## Results for crystals that contain chlorine: minimum direct gaps

Calculations with LDA, carried out in PySCF, provide the minimum direct gaps of the 14 crystals that contain chlorine listed below. All crystal structures had been relaxed with PBE+D3(BJ) before the present calculations were made. The mean atomic mass is included for reference. It is determined by the formula, not by the calculations.

\begin{tabular}{lrr}
\hline
crystal & mean atomic mass (u) & minimum direct gap (eV) \\
\hline
LiGaCl4 (C2/m) & 36.4 & 2.98 \\
YTeCl (P6\_3mc) & 84.0 & 1.87 \\
HgICl (P-4m2) & 121.0 & 0.60 \\
ZrHfCl8 (P2) & 55.3 & 3.48 \\
Bi2SCl2O (P-4m2) & 89.5 & 1.30 \\
CuCl (P4\_2/ncm) & 49.5 & 2.05 \\
ZnCdCl4 (P2/m) & 53.3 & 3.33 \\
InTeCl (P6\_3mc) & 92.6 & 0.65 \\
BiClO (P4/nmm) & 86.8 & 2.70 \\
LaTeCl (P6\_3mc) & 100.7 & 2.20 \\
AlAuCl4 (C2/m) & 61.0 & 1.65 \\
BiTeCl (P6\_3mc) & 124.0 & 1.05 \\
ZnCl2 (R-3m) & 45.4 & 4.00 \\
Zr2BrN2Cl (Pmm2) & 54.3 & 1.73 \\
\hline
\end{tabular}

The mean atomic mass tends to decrease as the minimum direct gap increases. Crystals whose minimum direct gap is larger mostly show a lower mean atomic mass. The tendency is not followed by BiClO and Zr2BrN2Cl. Here BiClO has the larger minimum direct gap, 2.70 eV compared with 1.73 eV, while its mean atomic mass of 86.8 u is higher than the value of 54.3 u for Zr2BrN2Cl.

The 4 crystals that contain tellurium have a mean minimum direct gap of 1.44 eV, compared with 2.38 eV for the remaining crystals. The largest minimum direct gap in the table belongs to ZnCl2 (4.00 eV). The smallest belongs to HgICl (0.60 eV).